Computed values of degree of spin polarisation near the Fermi level, net spin moment per atom and volume per atom for crystals that contain sulfur

In the following table I have gathered the degree of spin polarisation near the Fermi level, net spin moment per atom and volume per atom of 8 crystals that contain sulfur, which were obtained from rev-vdW-DF2 calculations carried out in VASP.

```
crystal           degree of spin polarisation (%)  net moment per atom (μB)  volume per atom (Å³)
HfVTe2S2 (P2/m)                              59.0                      0.20                23.274
Ga2FeS4 (P-3m1)                              47.8                      0.54                19.860
ZrNbVS6 (P3m1)                               33.1                      0.12                19.414
VCuP2S6 (C2)                                 98.5                      0.20                18.878
NbFeSe2S2 (P2/m)                             50.7                      0.12                18.697
FeWSeS3 (P3m1)                               45.4                      0.29                17.594
Ni2SCl2O (Pmm2)                              30.1                      0.07                16.767
VFeS2F2 (Pmm2)                                9.2                      0.53                14.396
```

In most cases, the crystals with a higher degree of spin polarisation near the Fermi level are also the ones whose volume per atom is larger, so the two properties tend to rise together. VCuP2S6 does not follow this trend, however: its degree of spin polarisation near the Fermi level is higher than that of Ga2FeS4 (98.5 % against 47.8 %), yet its volume per atom, 18.878 Å³, is smaller than the 19.860 Å³ of Ga2FeS4. Of all the crystals in the table, HfVTe2S2 has the largest volume per atom at 23.274 Å³, while VFeS2F2 has the smallest volume per atom at 14.396 Å³.